# Density of states near the Fermi level, maximum atomic spin moment, surface energy and work function of films that contain manganese

Listed here are 12 films that contain manganese together with their density of states near the Fermi level, maximum atomic spin moment, surface energy and work function. The values were computed with PBEsol in Quantum ESPRESSO.

```
crystal         crystal structure   film  DOS within 0.2 eV of the Fermi level (states/eV per atom)  max. spin moment of an atom (μB)  surface energy (J/m²)  work function (eV)
RbMnTe2(100)                I-4m2  8.6 Å                                                      0.358                              3.81                  0.245                 4.0
Mn2NiSi(100)                I-4m2  5.4 Å                                                      0.982                              3.51                  2.732                 4.6
MnFe2Ni3(110)                Pmmm  4.0 Å                                                      0.847                              3.48                  2.367                 4.8
MnSb(10-10)             NiAs type  3.4 Å                                                      0.443                              3.36                  0.951                 4.6
MnFeNi2(110)                 Pmmm  8.1 Å                                                      1.129                              3.34                  2.451                 4.9
MnSiSb2(11-20)               P3m1  8.1 Å                                                      0.638                              3.19                  0.282                 4.7
MnAs(100)                    Pnma  5.4 Å                                                      0.698                              2.99                  2.017                 4.7
MnAl2Cu(110)               P4/mmm  5.9 Å                                                      0.552                              2.86                  1.712                 4.7
TaMn2Al(110)              Heusler  6.3 Å                                                      0.944                              2.27                  2.715                 4.8
MnO2(001)                  rutile  7.1 Å                                                      0.570                              2.27                  2.007                 5.6
MnW(010)                     Cmmm  6.4 Å                                                      1.141                              1.69                  3.214                 4.9
MnBe3(111)             Cu3Au type  7.4 Å                                                      0.512                              0.06                  2.725                 5.2
```

In general, the density of states near the Fermi level is higher where the surface energy is higher. One departure from this concerns MnBe3(111) and MnAs(100). Although the surface energy of MnBe3(111) is higher, at 2.725 J/m² against 2.017 J/m², its density of states near the Fermi level is lower, at 0.512 states/eV per atom against 0.698 states/eV per atom. Among these crystals the density of states near the Fermi level is highest for MnW(010) (1.141 states/eV per atom) and lowest for RbMnTe2(100) (0.358 states/eV per atom). Averaged over the 3 crystals that contain nickel, the density of states near the Fermi level is 0.986 states/eV per atom, against 0.651 states/eV per atom for the remaining crystals. Mn2NiSi(100) and MnBe3(111) have nearly the same surface energy (2.732 J/m² and 2.725 J/m²) but clearly different values of density of states near the Fermi level (0.982 states/eV per atom and 0.512 states/eV per atom).